## Table of lattice parameter c and volume per atom across crystals of space group Ibam

Using PBEsol in GPAW 26.7.0, we computed the lattice parameter c and volume per atom of 8 crystals of space group Ibam. The table summarizes what came out.

```
crystal   c (Å)  volume per atom (Å³)
Na2CdSe2   6.37                  25.7
Cs2SiAs2   6.41                  34.9
Hf         6.01                  21.8
Na2ZnSe2   6.08                  23.3
K2MnS2     6.17                  26.2
LiGaSe2    6.18                  21.4
Ba2HgBi2   7.27                  38.8
Na2MgSe2   6.32                  25.1
```

The table shows a positive tendency between volume per atom and lattice parameter c. A larger volume per atom mostly comes with a larger lattice parameter c. A counterexample: Na2ZnSe2 (volume per atom 23.3 Å³, lattice parameter c 6.08 Å) and LiGaSe2 (volume per atom 21.4 Å³, lattice parameter c 6.18 Å). The volume per atom of Na2ZnSe2 is larger, yet its lattice parameter c is smaller. Of the crystals listed, Ba2HgBi2 has the largest volume per atom (38.8 Å³) and LiGaSe2 has the smallest volume per atom (21.4 Å³).